### Films with (100) faces that contain oxygen: band gap, electron affinity, ionisation energy and surface energy

I ran PBE calculations in Quantum ESPRESSO on 12 films with (100) faces that contain oxygen to get their band gap, electron affinity, ionisation energy and surface energy. The table gives the results.

| crystal | crystal structure | film | band gap (eV) | electron affinity (eV) | ionisation energy (eV) | surface energy (J/m²) |
|---|---|---|---|---|---|---|
| SnO2(100) | P4_2/nmc | 14.4 Å | 0.4 | 6.28 | 6.6 | 0.8 |
| TeO3(100) | Pnma | 13.2 Å | 0.4 | 8.49 | 8.9 | 1.1 |
| Zn3SO2(100) | Imm2 | 5.2 Å | 1.9 | 4.12 | 6.0 | 0.6 |
| GeO2(100) | rutile | 9.0 Å | 1.9 | 6.44 | 8.4 | 0.8 |
| ScInO3(100) | C2/m | 17.3 Å | 2.4 | 4.29 | 6.7 | 1.0 |
| ScGaO3(100) | Pnma | 5.4 Å | 2.4 | 3.45 | 5.9 | 1.3 |
| Sr2TiSnO6(100) | I4/m | 11.3 Å | 2.6 | 3.56 | 6.2 | 0.9 |
| VAlO4(100) | I-4m2 | 3.7 Å | 2.8 | 4.97 | 7.8 | 0.2 |
| CaLaAlO4(100) | I4mm | 7.5 Å | 3.2 | 1.68 | 4.8 | 1.1 |
| ZrO2(100) | Pca2_1 | 13.3 Å | 3.6 | 3.56 | 7.2 | 1.1 |
| NaTaO3(100) | Cmcm | 14.4 Å | 3.7 | 3.48 | 7.2 | 0.3 |
| BeO(100) | P4_2/mnm | 7.0 Å | 5.7 | 1.23 | 6.9 | 0.8 |

Crystals with a larger electron affinity mostly have a smaller band gap, though not without exceptions. An exception I find is VAlO4(100), whose electron affinity (4.97 eV) is larger than that of ScGaO3(100) (3.45 eV) while its band gap (2.8 eV) is larger than that of ScGaO3(100) (2.4 eV).